Formation energy and band gap, calculated for crystals that contain caesium

The table gives formation energy and band gap for 9 crystals that contain caesium, calculated with rev-vdW-DF2 in CP2K 2026.2.

```
crystal       structure  formation energy (eV/atom)  band gap (eV)
Cs3RbF4           Im-3m                      -2.677           5.92
CsSnBr3            Pnma                      -1.553           2.42
Cs2Pd3Se4          Fmmm                      -0.717           0.94
CsSr4              R-3m                       0.061           0.00
Cs4Sn4BrCl11         Pm                      -1.648           2.68
Cs3RbCl4          Im-3m                      -2.167           4.87
CsRbPdBr5Cl        Imm2                      -1.319           0.34
CsSnCl3            Pnma                      -1.657           2.71
CsLiCl2          P4/nmm                      -2.081           5.06
```

Formation energy ranges from -2.677 eV/atom for Cs3RbF4 to 0.061 eV/atom for CsSr4. Band gap and formation energy tend to move in opposite directions in this table. Cs2Pd3Se4 and CsRbPdBr5Cl go against this tendency. The band gap of Cs2Pd3Se4 is 0.94 eV and that of CsRbPdBr5Cl is 0.34 eV, but the formation energy of Cs2Pd3Se4, -0.717 eV/atom, is higher than that of CsRbPdBr5Cl, -1.319 eV/atom. Split by whether they contain rubidium, the crystals give mean formation energies of -2.054 eV/atom for the 3 that do and -1.266 eV/atom for the others.